### Calculated volume per atom and band gap for a set of crystals of space group P-4m2

The following table presents the volume per atom and band gap of 8 crystals of space group P-4m2, as calculated with PBE+D3(BJ) using GPAW 26.7.0.

```
crystal,volume per atom (Å³),band gap (eV)
Pb2TeSe,43.531,0.3
Hg2TeSe,32.264,0.0
GaInSb2,31.631,0.0
Ga2BiAs,27.327,0.0
Ga2SbAs,25.915,0.0
Zn2TeS,23.459,1.0
CuAuBr2,23.303,0.3
BeCuCl4,20.726,0.0
```

- Within this table, the volume per atom and the band gap show no clear relation to each other.
- Although the volume per atom of Zn2TeS (23.459 Å³) is close to that of CuAuBr2 (23.303 Å³), the two crystals differ markedly in band gap: 1.0 eV against 0.3 eV.
- The largest volume per atom in the table belongs to Pb2TeSe, with 43.531 Å³. The smallest volume per atom is that of BeCuCl4, with 20.726 Å³.
- The 3 crystals that contain tellurium have a mean volume per atom of 33.085 Å³, while the remaining crystals have a mean of 25.780 Å³.